Table of calculated densities for crystals that contain carbon

The densities reported here for 10 crystals that contain carbon are calculated values. They were obtained with VASP, using PBE. The mean atomic mass is not a calculated quantity. It follows directly from the chemical formula.

| crystal | mean atomic mass (u) | density (g/cm³) |
|---|---|---|
| Ti4VCN4 (R3m) | 31.0 | 5.41 |
| Hf2TiC2N (P3m1) | 73.8 | 10.59 |
| CdPtC2 (P4/nmm) | 82.9 | 9.93 |
| CO2 (P6_222) | 14.7 | 2.95 |
| RbAgC2N2 (R-3) | 40.9 | 2.46 |
| ZrTa2CN2 (Cm) | 82.2 | 10.97 |
| SnC6 (P6/mmm) | 27.3 | 2.63 |
| ZrNb5C6 (C2/m) | 52.3 | 7.54 |
| TaWC2 (P-3m1) | 97.2 | 14.46 |
| ZrAlWC (P6_3mc) | 78.5 | 8.65 |

Where the mean atomic mass is higher, the density is mostly higher too. Counter to this tendency, the density of RbAgC2N2 (2.46 g/cm³) is lower than that of CO2 (2.95 g/cm³), even though the mean atomic mass of RbAgC2N2 is higher (40.9 u vs 14.7 u). RbAgC2N2 is less dense than CO2 even though its atoms are heavier on average. This follows from the volume per atom, which is 27.62 Å³ for RbAgC2N2 and 8.26 Å³ for CO2. The density is highest for TaWC2 (14.46 g/cm³) and lowest for RbAgC2N2 (2.46 g/cm³).